**A table of crystals of four elements with their formation energy, volume per atom and density**

The table lists 9 crystals of four elements with their formation energy, volume per atom and density, calculated with PBEsol in VASP.

| crystal | formation energy (eV/atom) | volume per atom (Å³) | density (g/cm³) |
|---|---|---|---|
| Bi2IBrO2 (Pmn2_1) | -1.0964 | 23.226 | 7.826 |
| Cs2CuAsBr6 (P4/mmm) | -1.0899 | 29.670 | 4.946 |
| Ca2ZrSnO6 (Fm-3m) | -2.7393 | 13.383 | 4.790 |
| NbPt2Te2Se4 (C2/m) | -0.3245 | 23.109 | 8.416 |
| K2PbBrF6 (Fm-3m) | -1.9251 | 21.815 | 3.648 |
| In2CoNiBi2 (R3m) | 0.0301 | 20.983 | 10.093 |
| Rb2AgAsO4 (P2_1/m) | -1.3740 | 17.559 | 4.938 |
| ScPb2PSe6 (Fm-3m) | -0.2969 | 24.358 | 6.573 |
| Rb2TlWF6 (Fm-3m) | -2.0895 | 20.061 | 5.572 |

- The density and the formation energy tend to rise together: a higher density usually means a higher formation energy.
- Rb2TlWF6 and Rb2AgAsO4 go against this tendency: Rb2TlWF6 has the higher density (5.572 g/cm³ against 4.938 g/cm³), yet its formation energy, -2.0895 eV/atom, is lower than that of Rb2AgAsO4, -1.3740 eV/atom.
- The highest density belongs to In2CoNiBi2, at 10.093 g/cm³. The lowest belongs to K2PbBrF6, at 3.648 g/cm³.